Results for crystals of space group R3c: minimum direct gap, formation energy and lattice parameter a

For 6 crystals of space group R3c, minimum direct gap, formation energy and lattice parameter a were calculated with r2SCAN+D3(BJ)-ATM in the unnamed plane-wave code. The table sums up what came out. The mean atomic mass column is worked out from the formula and is not an output of the calculations.

| crystal | mean atomic mass (u) | minimum direct gap (eV) | formation energy (eV/atom) | a (Å) |
|---|---|---|---|---|
| ScAlO3 | 24 | 5.40 | −3.5756 | 5.060 |
| LiTaO3 | 47 | 4.41 | −2.9697 | 5.121 |
| ScGaO3 | 33 | 4.80 | −2.9593 | 5.160 |
| ScInO3 | 42 | 3.55 | −2.8485 | 5.403 |
| LiTaS3 | 57 | 1.16 | −1.2240 | 6.241 |
| LiNbS3 | 39 | 1.22 | −1.1768 | 6.257 |

LiNbS3 comes out on top for lattice parameter a with 6.257 Å, while ScAlO3 sits at the bottom with 5.060 Å. Every crystal holds the same place whether ranked by lattice parameter a or by formation energy. Taking the 3 crystals that contain scandium as one group, their mean lattice parameter a is 5.208 Å, while the rest of the table averages 5.873 Å. The lattice parameter a climbs steadily through ScAlO3 5.060 Å, ScGaO3 5.160 Å, ScInO3 5.403 Å, as one element moves down its group.